This table gives calculated values of the density of states near the Fermi level and lattice parameter a for 8 crystals of space group I4/mmm that contain oxygen. The calculations used r2SCAN as implemented in the unnamed plane-wave code.

```
crystal     DOS within 0.2 eV of the Fermi level (states/eV per atom)  a (Å)
Gd2CuO4                                                         0.099  3.878
La2CuO4                                                         0.107  3.991
Ca2CuCl2O2                                                      0.119  3.838
Sc2CuO4                                                         0.088  3.697
Lu2CuO4                                                         0.095  3.797
Nd2CuO4                                                         1.246  3.926
Ce2CuO4                                                         0.516  3.966
Y2CuO4                                                          0.097  3.843
```

The lattice parameter a ranges from 3.697 Å for Sc2CuO4 to 3.991 Å for La2CuO4. As a rule, the crystals with the larger lattice parameter a are also those whose density of states near the Fermi level is higher. Gd2CuO4 and Ca2CuCl2O2 go against this tendency. The lattice parameter a of Gd2CuO4 is larger (3.878 Å against 3.838 Å), while its density of states near the Fermi level is lower: 0.099 states/eV per atom against 0.119 states/eV per atom. A steady rise in lattice parameter a is seen in Sc2CuO4 3.697 Å, Y2CuO4 3.843 Å, La2CuO4 3.991 Å, where one element moves down its group and the rest stays unchanged.